## Worked example with crystals that contain lanthanum and their formation energy and mean nearest-neighbour distance

We calculated the formation energy and mean nearest-neighbour distance for 7 crystals that contain lanthanum and collected the results in the table below. The method was PBEsol, and the program was VASP.

<table>
<tr><th>crystal</th><th>formation energy (eV/atom)</th><th>mean nearest-neighbour distance (Å)</th></tr>
<tr><td>La4AlCuO8 (C2/m)</td><td>-3.0275</td><td>2.088</td></tr>
<tr><td>LaIn2AsO6 (P-3m1)</td><td>-1.8260</td><td>2.159</td></tr>
<tr><td>LaLuYScO6 (R3)</td><td>-3.5346</td><td>2.165</td></tr>
<tr><td>LaYCo4Au4As4 (Pm)</td><td>-0.3559</td><td>2.497</td></tr>
<tr><td>LaCuPt4 (Cmmm)</td><td>-0.6838</td><td>2.680</td></tr>
<tr><td>LaYScTl9 (P3m1)</td><td>-0.2854</td><td>3.224</td></tr>
<tr><td>LiLa3 (Cu3Au type)</td><td>0.1478</td><td>3.533</td></tr>
</table>

The formation energy was highest for LiLa3 at 0.1478 eV/atom and lowest for LaLuYScO6 at -3.5346 eV/atom. Next we compared the mean nearest-neighbour distance with the formation energy. Crystals with a larger mean nearest-neighbour distance mostly had a higher formation energy as well, though not in every case. Not all crystals followed this. Compared with La4AlCuO8, LaLuYScO6 had a larger mean nearest-neighbour distance, 2.165 Å against 2.088 Å, and still a lower formation energy, -3.5346 eV/atom against -3.0275 eV/atom. The 3 crystals that contain oxygen had a mean formation energy of -2.7960 eV/atom. For the other crystals the mean was -0.2943 eV/atom.